The table below lists the shear modulus and mean nearest-neighbour distance of 9 crystals that contain zinc, all calculated with MACE-MPA-0 in MACE 0.3.16.

```
crystal	shear modulus (GPa)	mean nearest-neighbour distance (Å)
ZnCd3SeS3 (Amm2)	16.8	2.4840
Zn2In2O5 (P6_3/mmc)	44.0	2.0454
Zn6TeS5 (P3m1)	26.0	2.3761
MnZn5Te4Se2 (Cm)	20.3	2.5652
Zn5CdSe4S2 (R3)	24.1	2.4388
ZnCoTe2 (P4/mmm)	28.4	2.7598
MgZn5S6 (R3)	28.4	2.3672
Li2ZnGeO4 (C2/m)	45.8	1.9908
Ba2ZnBiAs (Ima2)	14.6	2.9848
```

Of all the crystals here, Ba2ZnBiAs has the largest mean nearest-neighbour distance (2.9848 Å), while Li2ZnGeO4 has the smallest (1.9908 Å). As a rule, though not without exceptions, the crystals whose mean nearest-neighbour distance is larger are those whose shear modulus is lower. Not every pair follows the trend. Compare ZnCoTe2 and Zn5CdSe4S2: the mean nearest-neighbour distance is 2.7598 Å for ZnCoTe2 and 2.4388 Å for Zn5CdSe4S2, while the shear modulus is 28.4 GPa and 24.1 GPa, so here the shear modulus is higher for the crystal whose mean nearest-neighbour distance is larger.